### A table of calculated lattice parameter a, maximum zone-centre phonon frequency without LO shift, minimum optical phonon frequency and formation energy for crystals of space group P4/mmm

The table lists the lattice parameter a, maximum zone-centre phonon frequency without LO shift, minimum optical phonon frequency and formation energy of 9 crystals of space group P4/mmm, calculated with rVV10 in the unnamed code.

```
crystal,a (Å),"max. phonon at Γ, no LO shift (cm⁻¹)",min. optical phonon at Γ (cm⁻¹),formation energy (eV/atom)
Al2CoAg,2.89,341,82.6,-0.31
CdSnS2,4.04,179,48.8,-0.60
YInP2,3.99,258,38.3,-0.74
Hg2SeS,4.05,189,35.1,-0.06
MgSnS2,3.98,167,21.8,-0.96
TiInP2,3.71,287,-91.8,-0.30
HgPb3O4,3.71,363,-174.9,-0.91
ZnPb3O4,3.59,507,-233.9,-1.14
MgPb3O4,3.55,554,-275.5,-1.44
```

The data showed a general tendency for the minimum optical phonon frequency to be higher where the formation energy was higher. Against this tendency, the formation energy of TiInP2 (-0.30 eV/atom) exceeded that of YInP2 (-0.74 eV/atom), while the minimum optical phonon frequency of TiInP2, at -91.8 cm⁻¹, was lower than that of YInP2, at 38.3 cm⁻¹. Of the crystals listed, Hg2SeS had the highest formation energy (-0.06 eV/atom) and MgPb3O4 the lowest (-1.44 eV/atom).

Where a negative frequency appeared in the table, it represented an imaginary mode, and the corresponding structure was therefore taken as not stable in this form.